The table lists change in volume per atom and distance to the site's neighbours for 12 point defects in crystals that contain germanium, calculated with MACE-MPA-0 in MACE 0.3.16.

```
crystal   crystal structure                                                                defect  change in volume (%)  mean distance to neighbours (Å)
ThGe2                  Cmmm                                                                25% Ba                 6.758                            3.367
Pd2SiGe              Pmc2_1                                                                25% Bi                 5.531                            2.818
GeO2                 P3_121                                                              4.17% Se                 3.743                            2.308
Si2GeN4                Imma                                                               12.5% C                 2.200                            1.901
MgGeN2                 P3m1  Bi-doped, −0.5% biaxial strain in the (0001) plane, cell of 36 atoms                 1.347                            2.104
Si3Ge3N8               Imm2                                             C-doped, cell of 28 atoms                 1.218                            1.906
Si4GeC3                  Pm                                                               8.33% B                 0.479                            1.970
Si5GeSn2                R3m                                                                 5% Ga                 0.274                            2.600
Ge                  diamond                                                              6.25% As                 0.207                            2.526
SiGe               wurtzite                                                              5.56% As                -0.290                            2.468
Si2GeSn                P3m1                                                                25% Mg                -1.237                            2.565
Ge2SnPb               P-4m2                                                                 25% P                -1.733                            2.657
```

No clear relation between distance to the site's neighbours and change in volume per atom is seen in this table. ThGe2 with 25% Ba has the largest change in volume per atom, at 6.758 %. Ge2SnPb with 25% P has the smallest, at -1.733 %. The 3 crystals that contain tin have a mean change in volume per atom of -0.899 %. For the others the mean is 2.355 %.